Calculated substitution energy, maximum atomic spin moment and maximum gap near the Fermi level of lithium-doped crystals

The table lists substitution energy, maximum atomic spin moment and maximum gap near the Fermi level for 7 lithium-doped crystals, calculated with PBEsol in Quantum ESPRESSO 7.5.

```
crystal,crystal structure,defect,substitution energy (eV),max. spin moment of an atom (μB),max. gap near the Fermi level (eV)
MnCuO2,P-1,"Li-doped, cell of 32 atoms",-2.03,3.030,0.461
K4ZnAsP,R3m,"Li-doped, cell of 28 atoms",1.00,0.132,0.772
MgScGaO4,R3m,"Li-doped, cell of 28 atoms",3.75,0.117,3.274
C,diamond,"Li-doped, cell of 54 atoms",8.04,0.112,1.992
TiGeO3,–,"Li-doped, sheet, cell of 30 atoms",-0.91,0.102,0.997
MgSiO3,R-3,"Li-doped, cell of 40 atoms",3.44,0.075,6.100
MgH2O2,–,"Li-doped, sheet, cell of 35 atoms",4.29,0.041,3.201
```

Of all entries, Li-doped MnCuO2 has the largest maximum atomic spin moment (3.030 μB) and Li-doped MgH2O2 the smallest (0.041 μB). The maximum gap near the Fermi level is mostly smaller where the maximum atomic spin moment is larger. Against this tendency, the maximum atomic spin moment of Li-doped MgScGaO4 exceeds that of Li-doped TiGeO3 (0.117 μB against 0.102 μB), while its maximum gap near the Fermi level is larger: 3.274 eV against 0.997 eV. All defects are neutral, with energies referring to atoms exchanged with the pure elements.